Calculated elastic constant C11, formation energy, Debye temperature and mean nearest-neighbour distance of crystals that contain bismuth

Calculations with PET-OMat-S in UPET 0.3.1 gave the elastic constant C11, formation energy, Debye temperature and mean nearest-neighbour distance of 8 crystals that contain bismuth, which the table reports.

```
crystal	C11 (GPa)	formation energy (eV/atom)	elastic Debye temperature (K)	mean nearest-neighbour distance (Å)
AuBi (NiAs type)	75.5	-0.043	77.01	2.9329
Na5Sr2Bi3 (I4/mmm)	31.0	-0.491	152.85	3.3967
Mg3Bi2 (P-3m1)	56.0	-0.176	161.49	2.9995
Th2BiN2 (I4/mmm)	130.5	-1.541	221.58	2.6242
AlGaBi2 (I-42d)	54.2	0.077	185.76	2.7990
NaBiSeS (R3m)	76.7	-0.736	225.01	2.9119
Ca3Ag3BiP2 (P-6)	93.3	-0.645	266.30	2.8493
SrZrPd2Bi2 (R3m)	113.7	-0.647	202.20	2.8102
```

AlGaBi2 shows the highest formation energy in the table, 0.077 eV/atom. The lowest formation energy, −1.541 eV/atom, belongs to Th2BiN2. As a tendency, the crystals with the higher formation energies have the lower elastic constants C11. AuBi and Na5Sr2Bi3 depart from this tendency. The formation energy of AuBi is higher (−0.043 eV/atom against −0.491 eV/atom), but its elastic constant C11 is higher (75.5 GPa against 31.0 GPa).